Values of Debye temperature, entropy at 298 K and lattice parameter b are given for 9 crystals of space group Pnnm. All were calculated with PBEsol in Quantum ESPRESSO.

```
crystal  elastic Debye temperature (K)  entropy at 298 K (J/(K·mol of atoms))   b (Å)
CaI2                             141.0                                  50.63  7.4823
CdCl2                            207.5                                  40.32  6.3234
RuTe2                            339.0                                  32.42  6.4078
CuS2                             382.6                                  29.68  5.7422
RuAs2                            478.1                                  27.18  6.1764
OsS2                             495.7                                  20.50  5.6175
OsP2                             558.3                                  20.49  5.8877
RuP2                             656.3                                  19.13  5.8670
FeP2                             796.4                                  16.73  5.5808
```

For every pair of crystals, the order in entropy at 298 K is opposite to the order in Debye temperature. Averaged over the 3 crystals that contain phosphorus, the Debye temperature is 670.3 K. Over the others it is 340.6 K. Of all entries, FeP2 has the highest Debye temperature, 796.4 K, and CaI2 the lowest Debye temperature, 141.0 K.